We calculate the distance to the site's neighbours and maximum gap near the Fermi level of 16 point defects in crystals that contain silicon with PBEsol in the unnamed code and collect the values in the table below.

```
crystal     crystal structure                      defect  mean distance to neighbours (Å)  max. gap near the Fermi level (eV)
Bi2SiO5                Cmc2_1   H-doped, cell of 32 atoms                             1.52                               2.591
SiC               zinc blende   P-doped, cell of 54 atoms                             1.82                               1.221
ZnSiN2                    R3m   C-doped, cell of 28 atoms                             1.90                               1.314
SiO2                     Ibam  Ag-doped, cell of 54 atoms                             1.97                               3.984
SnSiO4                   Cmmm                     12.5% N                             2.06                               0.628
Si2Ge                    P3m1   B-doped, cell of 54 atoms                             2.08                               0.439
Si3Ge                    P2/m   B-doped, cell of 32 atoms                             2.08                               0.278
MnSiN2                 Pna2_1  In-doped, cell of 32 atoms                             2.10                               1.080
SiB3                     Imma  Bi-doped, cell of 64 atoms                             2.20                               1.231
MgSiN2                 Pna2_1  As-doped, cell of 32 atoms                             2.20                               2.872
BeAg2SiS4                 I-4  Ga-doped, cell of 40 atoms                             2.27                               2.095
K6Si2O7                P2_1/c  Cl-doped, cell of 30 atoms                             2.35                               3.136
SiGe3                   P-4m2   P-doped, cell of 32 atoms                             2.42                               0.251
CdSiP2                  I-42d  Mg-doped, cell of 32 atoms                             2.52                               1.228
Cd2Si2As3P                 C2  Ag-doped, cell of 32 atoms                             2.53                               0.858
Ca3SiO                   Imma                       25% S                             2.62                               0.500
```

Of all entries, Ca3SiO with 25% S reaches the largest distance to the site's neighbours (2.62 Å), while H-doped Bi2SiO5 stays at the smallest (1.52 Å). The distance to the site's neighbours and the maximum gap near the Fermi level show no clear relation in this table.